This table holds defect formation energy, maximum gap near the Fermi level and maximum shift of a host atom of 15 copper interstitials, all worked out by calculation in VASP with PBEsol.

```
crystal     crystal structure                             defect  defect formation energy (eV)  max. gap near the Fermi level (eV)  max. shift of a host atom (Å)
Y3InN4                   Pmmm  Cu interstitial, cell of 33 atoms                           3.8                               0.402                          0.759
SiPb6O8                P6_3mc  Cu interstitial, cell of 31 atoms                           1.6                               0.911                          0.535
AgReO4                 I4_1/a  Cu interstitial, cell of 25 atoms                           1.8                               1.272                          0.500
Ba2ZrSnO6              P4/mmm  Cu interstitial, cell of 31 atoms                           4.6                               1.366                          0.454
YSc2In2N5                R-3m  Cu interstitial, cell of 31 atoms                           4.4                               1.333                          0.404
Si3PbC4                  Pmm2  Cu interstitial, cell of 33 atoms                           4.2                               0.904                          0.345
ZrHfTi2O8                 I-4  Cu interstitial, cell of 25 atoms                           4.2                               1.516                          0.295
Zr3Si3N8                   R3  Cu interstitial, cell of 29 atoms                           3.1                               2.233                          0.278
TeO2                 P4_32_12  Cu interstitial, cell of 25 atoms                           2.8                               1.517                          0.260
La2O3                   P-3m1  Cu interstitial, cell of 31 atoms                           4.1                               2.046                          0.187
Al4GaInN6                  Cm  Cu interstitial, cell of 37 atoms                           5.5                               1.752                          0.172
Al2Ga2InN5                R3m  Cu interstitial, cell of 31 atoms                           4.2                               0.243                          0.144
Al5InP6                  C222  Cu interstitial, cell of 25 atoms                           1.5                               1.255                          0.076
Ga2AsP                    R3m  Cu interstitial, cell of 29 atoms                           2.0                               0.790                          0.073
Al4GaP5                    Cm  Cu interstitial, cell of 31 atoms                           1.6                               1.344                          0.061
```

Of the crystals listed, the Cu interstitial in Y3InN4 has the largest maximum shift of a host atom (0.759 Å). The smallest belongs to the Cu interstitial in Al4GaP5 (0.061 Å). No clear pattern links the defect formation energy to the maximum shift of a host atom among these crystals.

Defect energies here are for neutral defects, with atoms exchanged with the pure elements.